### Calculated band gaps of crystals that contain bromine

Listed: 9 crystals that contain bromine, with their band gaps from PBE calculations in PySCF. The crystal structures were relaxed beforehand with PBE+D3(BJ). Mean atomic mass: taken from the formula, not from the calculations.

| crystal | structure | band gap (eV) | mean atomic mass (u) |
|---|---|---|---|
| InAuBr2 | P3m1 | 0.000 | 117.9 |
| AgAuBr2 | P3m1 | 0.217 | 116.2 |
| NbBiBr8 | C2/m | 0.407 | 94.1 |
| NbSe2Br2 | C2/m | 0.560 | 82.1 |
| Nb2Se3SBr4 | Cm | 0.778 | 77.4 |
| NbSeSBr2 | Cm | 1.030 | 72.7 |
| MoPBr | R3m | 0.000 | 68.9 |
| Nb2SeS3Br4 | Cm | 1.132 | 68.1 |
| NbS2Br2 | C2/m | 1.370 | 63.4 |

Average band gap of the 4 crystals that contain sulfur: 1.078 eV. Of the others: 0.237 eV. In most cases, the crystal with the larger band gap has the lower mean atomic mass. NbSe2Br2 and MoPBr go against this. NbSe2Br2 has the larger band gap (0.560 eV against 0.000 eV), yet its mean atomic mass is higher: 82.1 u against 68.9 u.

These calculations do not show whether all of these crystals can be made. Some of them exist only on paper.